Calculations with PBEsol in Quantum ESPRESSO gave the surface energy and work function of 12 films that contain palladium, which the table reports.

| crystal | crystal structure | film | surface energy (J/m²) | work function (eV) |
|---|---|---|---|---|
| NbPd3(100) | I4/mmm | 7.8 Å | 2.425 | 4.78 |
| FePd(110) | P4/mmm | 3.8 Å | 2.123 | 4.76 |
| Pd2Pt3(10-11) | R-3m | 4.8 Å | 2.103 | 5.58 |
| CoPd(11-20) | WC type | 8.0 Å | 2.102 | 4.72 |
| PdPtGe2(010) | Pmc2_1 | 18.5 Å | 1.891 | 4.79 |
| NiPdSi2(010) | P2_1/m | 3.4 Å | 1.786 | 4.62 |
| Cu3Pd(111) | Cu3Au type | 4.2 Å | 1.702 | 5.06 |
| HfAlPd(110) | half-Heusler | 10.9 Å | 1.694 | 4.08 |
| CaPd2Si2(100) | I4/mmm | 6.2 Å | 1.347 | 4.01 |
| Li2InPd(110) | F-43m | 8.9 Å | 0.987 | 4.00 |
| BaPd2As2(100) | I4/mmm | 6.7 Å | 0.835 | 3.72 |
| SrPd2As2(100) | I4/mmm | 4.4 Å | 0.815 | 3.87 |

- In most cases, a larger work function goes with a higher surface energy.
- Cu3Pd(111) and FePd(110) depart from this tendency. The work function of Cu3Pd(111) is larger (5.06 eV against 4.76 eV), but its surface energy is lower (1.702 J/m² against 2.123 J/m²).
- Of all entries, Pd2Pt3(10-11) has the largest work function (5.58 eV) and BaPd2As2(100) the smallest work function (3.72 eV).